# Calculated electron–phonon coupling constant and mean nearest-neighbour distance of crystals of space group P6/mmm

The table below gives the electron–phonon coupling constant and mean nearest-neighbour distance of 8 crystals of space group P6/mmm. All values were calculated with PBEsol in the unnamed code.

```json
[
  {"crystal": "HfB2", "electron–phonon coupling λ": 0.12, "mean nearest-neighbour distance (Å)": 2.036},
  {"crystal": "ZrB2", "electron–phonon coupling λ": 0.11, "mean nearest-neighbour distance (Å)": 2.057},
  {"crystal": "Hf", "electron–phonon coupling λ": 0.45, "mean nearest-neighbour distance (Å)": 2.914},
  {"crystal": "TiB2", "electron–phonon coupling λ": 0.11, "mean nearest-neighbour distance (Å)": 1.948},
  {"crystal": "Ti4Al3", "electron–phonon coupling λ": 0.28, "mean nearest-neighbour distance (Å)": 2.555},
  {"crystal": "NaAu2", "electron–phonon coupling λ": 0.19, "mean nearest-neighbour distance (Å)": 2.777},
  {"crystal": "LaCu2", "electron–phonon coupling λ": 0.42, "mean nearest-neighbour distance (Å)": 2.678},
  {"crystal": "SrPt6B2", "electron–phonon coupling λ": 0.19, "mean nearest-neighbour distance (Å)": 2.240}
]
```

Crystals with a larger mean nearest-neighbour distance mostly have a larger electron–phonon coupling constant as well. One exception is NaAu2. Its mean nearest-neighbour distance is larger than that of Ti4Al3 (2.777 Å against 2.555 Å), and still its electron–phonon coupling constant, at 0.19, is smaller than that of Ti4Al3, at 0.28. The mean electron–phonon coupling constant is 0.13 for the 4 crystals that contain boron and 0.34 for all others.